We computed the minimum direct gaps of 12 crystals that contain oxygen at the RPBE level in Quantum ESPRESSO 7.5, and the table gathers the values. We used structures that had previously been relaxed with PBE. The mean atomic mass is not produced by the calculations but is fixed by the formula.

<table>
<tr><th>crystal</th><th>structure</th><th>mean atomic mass (u)</th><th>minimum direct gap (eV)</th></tr>
<tr><td>CaLa2SnO6</td><td>R-3</td><td>53.26</td><td>4.31</td></tr>
<tr><td>Ba2CaHf3O9</td><td>P4/mmm</td><td>66.28</td><td>4.09</td></tr>
<tr><td>BaCaLaAsO6</td><td>F-43m</td><td>48.72</td><td>3.69</td></tr>
<tr><td>BaSrZrHfO6</td><td>F-43m</td><td>59.07</td><td>3.55</td></tr>
<tr><td>La5ScO9</td><td>P3m1</td><td>58.90</td><td>3.40</td></tr>
<tr><td>BaCaLuAsO6</td><td>F-43m</td><td>52.33</td><td>3.21</td></tr>
<tr><td>ScTiTaO6</td><td>P4_2nm</td><td>41.09</td><td>2.43</td></tr>
<tr><td>ZrTi2Pb3O9</td><td>Pm</td><td>63.50</td><td>2.39</td></tr>
<tr><td>ScNbO4</td><td>P-4m2</td><td>33.64</td><td>2.19</td></tr>
<tr><td>LaNbO4</td><td>P-4m2</td><td>49.30</td><td>2.13</td></tr>
<tr><td>Hf2VAlO8</td><td>I-4</td><td>46.91</td><td>1.83</td></tr>
<tr><td>BaPbO3</td><td>Imma</td><td>78.51</td><td>0.29</td></tr>
</table>

CaLa2SnO6 has the largest minimum direct gap in the table, at 4.31 eV, and BaPbO3 has the smallest minimum direct gap, at 0.29 eV. The mean atomic mass and the minimum direct gap vary largely independently of each other across the table. The 4 crystals that contain calcium have a mean minimum direct gap of 3.82 eV, compared with 2.28 eV for the rest.